The table lists the volume per atom and formation energy of 8 crystals of space group P3m1 that contain arsenic, calculated with PBEsol in GPAW. Unlike the other columns, the mean atomic mass is taken from the formula, not from the calculations. Whether every one of these crystals can actually be made is not settled by such calculations. Some are known only on paper.

```
crystal	volume per atom (Å³)	mean atomic mass (u)	formation energy (eV/atom)
InB3As2N2	12.236	41	0.132
InB5Sb4As2	18.438	67	0.316
AlB2Sb2As	19.531	61	0.164
In6As3P2N	24.910	82	-0.061
Al3Ga3Sb2As4	24.918	69	-0.256
ScAlIn2As4	26.711	75	-0.374
Ga2InBiAs2	27.470	102	-0.129
AlIn7Sb5As3	31.186	104	-0.105
```

The mean atomic mass and the volume per atom mostly rise together: crystals with a higher mean atomic mass usually show a larger volume per atom. InB5Sb4As2 and AlB2Sb2As depart from this pattern. The mean atomic mass is higher for InB5Sb4As2 (67 u) than for AlB2Sb2As (61 u), yet the volume per atom of InB5Sb4As2, at 18.438 Å³, is smaller than the 19.531 Å³ found for AlB2Sb2As.